Below you'll find formation energy and lattice parameter c of 6 crystals with the wurtzite structure that contain oxygen, as calculated with MACE-MPA-0 in MACE 0.3.16.

| crystal | formation energy (eV/atom) | c (Å) |
|---|---|---|
| PdO | −0.13 | 6.851 |
| CdO | −1.14 | 5.797 |
| ZnO | −1.57 | 5.319 |
| MgO | −2.76 | 5.176 |
| CuO | −0.57 | 5.156 |
| BeO | −2.88 | 4.432 |

For BeO the formation energy is −2.88 eV/atom, the lowest in the set, whereas PdO reaches −0.13 eV/atom, the highest. By and large, the lattice parameter c is larger for crystals whose formation energy is higher. Against the tendency, CuO and ZnO stand the other way round in lattice parameter c: CuO has the higher formation energy (−0.57 eV/atom vs. −1.57 eV/atom), but a lattice parameter c of 5.156 Å, which is smaller than 5.319 Å.